Survey of outward shift of the neighbours and maximum shift of a host atom in point defects in crystals that contain selenium

The table lists the outward shift of the neighbours and maximum shift of a host atom of 18 point defects in crystals that contain selenium, calculated with Stillinger-Weber in LAMMPS 22 Jul 2025.

| crystal | crystal structure | defect | mean outward shift of neighbours (Å) | max. shift of a host atom (Å) |
|---|---|---|---|---|
| Cd2HgSeS2 | P3m1 | Hg-on-Cd antisite (next to 3 S and 1 Se), cell of 24 atoms | 0.01 | 0.006 |
| CdHg3Te3Se | Pmm2 | Hg-on-Cd antisite, cell of 32 atoms | -0.01 | 0.008 |
| Cd3HgSeS3 | P3m1 | Cd vacancy (site 1 of 3), cell of 31 atoms | 0.02 | 0.019 |
| Cd2SeS | P-4m2 | Se-on-S antisite, +1.5% biaxial strain in the (001) plane, cell of 32 atoms | 0.06 | 0.062 |
| Zn2SeS | R3m | Se-on-S antisite, cell of 28 atoms | 0.07 | 0.075 |
| Cd6Te3Se2S | P3m1 | Cd vacancy (site 2 of 6), cell of 35 atoms | 0.06 | 0.084 |
| Zn3Cd2SeS4 | R3m | Zn-on-Cd antisite (next to 3 S and 1 Se), cell of 30 atoms | -0.12 | 0.121 |
| Cd3Hg2Te3Se2 | R3m | Te-on-Se antisite (next to 4 Cd), cell of 30 atoms | 0.12 | 0.131 |
| Zn2Cd5Se6S | R3m | Cd-on-Zn antisite (site 2 of 2), cell of 42 atoms | 0.11 | 0.133 |
| Zn3Cd3Te5Se | P3m1 | Te vacancy (site 4 of 5), cell of 35 atoms | -0.12 | 0.147 |
| Cd4Te2SeS | R3m | Te-on-S antisite, cell of 32 atoms | 0.16 | 0.173 |
| Zn2HgTe2Se | P3m1 | Te-on-Hg antisite, cell of 24 atoms | 0.23 | 0.232 |
| Zn3TeSeS | P3m1 | Zn vacancy (next to 3 S and 1 Se), cell of 23 atoms | 0.19 | 0.245 |
| Zn2Cd2TeSe2S | P3m1 | Zn vacancy (next to 3 S and 1 Se), cell of 31 atoms | 0.24 | 0.328 |
| Zn2Cd2TeSe3 | P3m1 | Zn vacancy (next to 1 Se and 3 Te), cell of 31 atoms | -0.22 | 0.340 |
| ZnCdSe2 | P-4m2 | Cd vacancy, cell of 31 atoms | -0.49 | 0.494 |
| Cd4Te3Se | R3m | Cd vacancy (site 2 of 2), −3% biaxial strain in the (111) plane, cell of 31 atoms | -0.38 | 0.517 |
| Cd3HgSe4 | P-43m | Cd vacancy, cell of 31 atoms | -0.54 | 0.538 |

- No clear relation between maximum shift of a host atom and outward shift of the neighbours is apparent in this table.
- For the 10 entries that contain sulfur, the mean outward shift of the neighbours comes to 0.08 Å. For the rest it is -0.18 Å.
- No crystal in the table exceeds the outward shift of the neighbours of the Zn vacancy in Zn2Cd2TeSe2S, which is 0.24 Å. None falls below that of the Cd vacancy in Cd3HgSe4, which is -0.54 Å.